# Crystals that contain zirconium: density of states near the Fermi level and volume per atom

Given: the density of states near the Fermi level and volume per atom of 12 crystals that contain zirconium, as calculated with PBEsol in VASP. Unlike the other columns, the mean atomic mass comes from the formula, not from the calculations.

| crystal | structure | DOS within 0.2 eV of the Fermi level (states/eV per atom) | mean atomic mass (u) | volume per atom (Å³) |
|---|---|---|---|---|
| Zr2FePd3 | R-3m | 1.11 | 93 | 16.249 |
| ZrCu2Sb2 | P-3m1 | 0.38 | 92 | 19.998 |
| Zr4CuAg | C2/m | 0.67 | 89 | 19.682 |
| Zr3Cu | Cu3Au type | 1.21 | 84 | 19.210 |
| Zr2Cu | I4/mcm | 1.27 | 82 | 18.385 |
| Zr2Hf2WC5 | R-3m | 0.23 | 78 | 11.943 |
| Zr2TaVSi4 | Pmm2 | 0.66 | 66 | 15.938 |
| ZrNi4Cu | F-43m | 0.62 | 65 | 12.185 |
| Na3Zr3In2C2 | P-4m2 | 0.56 | 60 | 19.474 |
| ZrVPd2Si4 | P4/mmm | 0.51 | 58 | 14.222 |
| ZrHfTi2N4 | I4/mmm | 0.40 | 53 | 10.579 |
| ZrTiC2 | R-3m | 0.15 | 41 | 11.340 |

As a tendency, the volume per atom is larger where the mean atomic mass is higher. Zr2FePd3 and Na3Zr3In2C2 go against it. Although the mean atomic mass of Zr2FePd3 (93 u) is higher than that of Na3Zr3In2C2 (60 u), its volume per atom (16.249 Å³) is smaller than the 19.474 Å³ of Na3Zr3In2C2. The tendency fails for Zr2Hf2WC5 and ZrVPd2Si4 too. With 78 u against 58 u, the mean atomic mass of Zr2Hf2WC5 is higher, yet its volume per atom, 11.943 Å³, is smaller than the 14.222 Å³ found for ZrVPd2Si4. At 19.998 Å³, the volume per atom of ZrCu2Sb2 is the largest. At 10.579 Å³, that of ZrHfTi2N4 is the smallest. Calculations of this kind do not establish that all these crystals can be made, and some are known only on paper.